# Calculation results for crystals of three elements, elastic constant C44 and bulk modulus

The table lists the elastic constant C44 and bulk modulus of 14 crystals of three elements. All values were calculated with PET-OMAD-S in UPET 0.3.1.

| crystal | structure | C44 (GPa) | bulk modulus (GPa) |
|---|---|---|---|
| WMo3N4 | P-3m1 | 210.21 | 351.9 |
| TaVC2 | P-6m2 | 109.46 | 316.1 |
| TiMoN2 | P4/mmm | 77.28 | 299.2 |
| TaMoN | I-4m2 | 115.34 | 275.3 |
| GaAlN2 | P3m1 | 91.69 | 188.7 |
| Nb2CuRu | P4/mmm | 74.53 | 183.3 |
| Ga3In5N8 | P-4 | 90.62 | 146.8 |
| MgZnAu6 | P4/mmm | 31.00 | 138.7 |
| HfInAu | half-Heusler | 65.89 | 125.0 |
| LaRu2P2 | I4/mmm | 45.35 | 109.6 |
| Sc3C2I | P-3m1 | 62.40 | 96.7 |
| In2BP3 | P3m1 | 29.35 | 75.5 |
| Li6MgCl8 | Fm-3m | 20.20 | 29.3 |
| Li6MgZn | P4/mmm | 17.67 | 20.8 |

For WMo3N4, the elastic constant C44 is 210.21 GPa. No other crystal here reaches that. At the other end stands Li6MgZn, with 17.67 GPa. In most pairs of crystals, the one with the higher bulk modulus also has the higher elastic constant C44. TiMoN2 is an exception. Its bulk modulus is higher than that of GaAlN2, 299.2 GPa against 188.7 GPa. Yet its elastic constant C44 is lower, 77.28 GPa against 91.69 GPa. Averaged over the 3 crystals that contain molybdenum, the elastic constant C44 is 134.28 GPa. Averaged over the others, it is 58.01 GPa.